We calculated the band gap and lattice parameter a of 8 crystals of space group P-4m2 that contain sulfur with LDA, using SIESTA. The results are collected in the table.

```
crystal,band gap (eV),a (Å)
CdZnS2,1.54,3.906
CdHgS2,0.34,4.125
Hg2SeS,0.00,4.232
MoSnS4,0.00,4.258
HfSnS4,0.00,4.314
ZrSnS4,0.00,4.346
Hg2TeS,0.00,4.361
Pb2SO,0.00,4.660
```

The lattice parameter a ranged from 3.906 Å for CdZnS2 to 4.660 Å for Pb2SO. As a tendency, a larger band gap went with a smaller lattice parameter a in this table.